Calculated mean nearest-neighbour distance and surface energy for films with (110) faces

This table reports calculated mean nearest-neighbour distance and surface energy for 12 films with (110) faces. The calculations used SevenNet-0 in SevenNet 0.13.0.

```
crystal         crystal structure    film  mean nearest-neighbour distance (Å)  surface energy (J/m²)
SrF2(110)                fluorite  10.2 Å                               2.4760                   0.63
Co3Ru2Si5(110)             P4/mmm   6.1 Å                               2.3664                   0.78
FeN(110)              zinc blende   7.4 Å                               1.7826                   1.08
ZnGaNi2(110)               P4/mmm  10.1 Å                               2.4719                   1.13
Al(110)                       fcc   5.7 Å                               2.7419                   0.73
NbP(110)                   I4_1md   8.2 Å                               2.4657                   1.64
InBi(110)             zinc blende   9.7 Å                               2.9068                   0.29
MnAu4(110)                   I4/m   9.1 Å                               2.7263                   0.79
TaNbTc2(110)              Heusler   9.0 Å                               2.6481                   2.07
NbVC2(110)                 P4/mmm   8.7 Å                               2.0948                   1.27
KNaSe(110)           half-Heusler  10.3 Å                               3.0030                   0.20
BaTe(110)               rock salt  19.7 Å                               3.4329                   0.38
```

The surface energy ranges from 0.20 J/m² for KNaSe(110) to 2.07 J/m² for TaNbTc2(110). For the majority of entries, a higher surface energy is accompanied by a smaller mean nearest-neighbour distance. Comparing TaNbTc2(110) with Co3Ru2Si5(110) gives a counterexample. The surface energy of TaNbTc2(110) (2.07 J/m²) exceeds that of Co3Ru2Si5(110) (0.78 J/m²), while the mean nearest-neighbour distance of TaNbTc2(110) (2.6481 Å) is larger than that of Co3Ru2Si5(110) (2.3664 Å).